**Table of minimum direct gap, surface energy, ionisation energy and electron affinity for films with (11-20) faces**

For 10 films with (11-20) faces, minimum direct gap, surface energy, ionisation energy and electron affinity were calculated with PBE using Quantum ESPRESSO 7.5 and are tabulated below.

```
crystal            crystal structure   film  minimum direct gap (eV)  surface energy (J/m²)  ionisation energy (eV)  electron affinity (eV)
KYF4(11-20)                     R-3m  8.1 Å                    6.382                    0.3                     7.6                   1.254
ScAlO3(11-20)                    R3c  7.6 Å                    3.731                    1.4                     6.6                   2.865
Zr2NiPtSn2(11-20)                R3m  4.4 Å                    0.310                    1.6                     4.1                   3.876
Ge4SnTe4S(11-20)                 R3m  4.2 Å                    0.858                    0.2                     4.7                   3.917
Li2NbSbO6(11-20)                 R-3  5.2 Å                    2.509                    0.8                     6.6                   4.109
Si2GeC(11-20)                    R3m  3.6 Å                    1.057                    0.7                     5.0                   4.127
GaCuO2(11-20)               P6_3/mmc  7.6 Å                    0.581                    0.9                     4.8                   4.199
YAgF4(11-20)                    R-3m  6.0 Å                    2.573                    0.3                     6.8                   4.209
CdSnSbP(11-20)                   R3m  8.7 Å                    0.629                    0.4                     4.9                   4.349
In2CS(11-20)                     R3m  7.7 Å                    0.666                    0.7                     4.9                   4.362
```

In most cases a crystal with a larger minimum direct gap also has a higher ionisation energy. The trend does not hold for Ge4SnTe4S(11-20) and CdSnSbP(11-20). Ge4SnTe4S(11-20) has the larger minimum direct gap, 0.858 eV against 0.629 eV, but its ionisation energy is lower, 4.7 eV against 4.9 eV.